For 7 point defects in crystals that contain gold, the defect formation energy and maximum shift of a host atom were calculated with PET-OMat-S, using UPET, and are collected in the table that follows.

| crystal | crystal structure | defect | defect formation energy (eV) | max. shift of a host atom (Å) |
|---|---|---|---|---|
| InAg9AuSn | P4mm | Ag vacancy (next to 8 Ag and 4 Au), cell of 23 atoms | 0.6 | 0.063 |
| Au | fcc | C interstitial, cell of 28 atoms | 4.0 | 0.091 |
| Au2Pb | cubic Laves | Au vacancy, cell of 23 atoms | 0.4 | 0.107 |
| Au5Sb | R32 | Sb vacancy, cell of 23 atoms | 0.6 | 0.124 |
| CoAuAs2 | P-3m1 | Au-on-Co antisite, cell of 36 atoms | 1.4 | 0.200 |
| Ta5AuS | F-43m | S vacancy, cell of 27 atoms | 2.4 | 0.290 |
| Th3Au4 | R-3 | Au interstitial, cell of 29 atoms | 0.9 | 0.852 |

The highest defect formation energy in the table belongs to the C interstitial in Au (4.0 eV), the lowest to the Au vacancy in Au2Pb (0.4 eV). No clear tendency links the maximum shift of a host atom with the defect formation energy in this set of crystals.

The defects are taken to be neutral, and their energies refer to atoms exchanged with the pure elements.